### Calculated formation energy and band gap of crystals of four elements

We consider 6 crystals of four elements. Their formation energy and band gap, given in the table, are results of r2SCAN calculations carried out in GPAW. The mean atomic mass is given for reference. It is determined by the formula rather than by the calculations.

\begin{tabular}{lrrr}
\hline
crystal & formation energy (eV/atom) & mean atomic mass (u) & band gap (eV) \\
\hline
Rb2Au2I3Cl3 (P1) & -1.064 & 105.19 & 0.4 \\
GaInTeS (Fmmm) & -0.339 & 86.05 & 0.2 \\
ZnCd2HgS4 (P1) & -0.710 & 77.38 & 1.2 \\
W3MoSi7Ge (Amm2) & -0.284 & 76.39 & 0.0 \\
HfTiCO (R3m) & -1.930 & 63.59 & 0.0 \\
ZrTiPd2Si4 (Pm) & -0.525 & 58.03 & 0.0 \\
\hline
\end{tabular}

A general tendency may be observed here: the larger the band gap, the higher, as a rule, the mean atomic mass. Consider, as a counterexample, ZnCd2HgS4 and Rb2Au2I3Cl3. The band gap is 1.2 eV for ZnCd2HgS4 and 0.4 eV for Rb2Au2I3Cl3, whereas the mean atomic mass is 77.38 u and 105.19 u, so the mean atomic mass of ZnCd2HgS4 is lower despite its larger band gap. It should be borne in mind that calculations of this kind do not show whether all of these crystals can be made. Some of them exist only on paper.